Below are the volumes per atom of 17 crystals of space group C222 that contain tin, as calculated using PET-MAD-S 1.6 in UPET. Unlike the other columns, the mean atomic mass is fixed by the formula and not calculated.

\begin{tabular}{lrr}
\hline
crystal & volume per atom (Å³) & mean atomic mass (u) \\
\hline
HfSn3O8 & 13.76 & 55 \\
Si3Sn9O16 & 14.35 & 50 \\
Si2SnO6 & 16.17 & 30 \\
Si11Sn & 16.40 & 36 \\
SiGeSn2 & 22.60 & 85 \\
Sc2GeSnSb2S8 & 22.62 & 56 \\
Si4GeSn & 22.82 & 51 \\
Si2Ge3Sn & 23.63 & 65 \\
PdPtSn8 & 24.11 & 125 \\
CuPdSn8 & 24.14 & 112 \\
ZnNiSn8 & 24.15 & 107 \\
CuAuSn8 & 24.80 & 121 \\
AuPtSn8 & 24.83 & 134 \\
AuPdSn8 & 24.88 & 125 \\
CuAgSn8 & 24.89 & 112 \\
AuHgSn8 & 26.44 & 135 \\
Sc4GeSnTe8 & 30.39 & 99 \\
\hline
\end{tabular}

The volume per atom ranges from 13.76 Å³ for HfSn3O8 to 30.39 Å³ for Sc4GeSnTe8. There is a general tendency for the volume per atom to be larger where the mean atomic mass is higher. PdPtSn8 and Sc4GeSnTe8 are an exception: the mean atomic mass of PdPtSn8 is higher (125 u against 99 u), but its volume per atom of 24.11 Å³ is smaller than that of Sc4GeSnTe8 (30.39 Å³).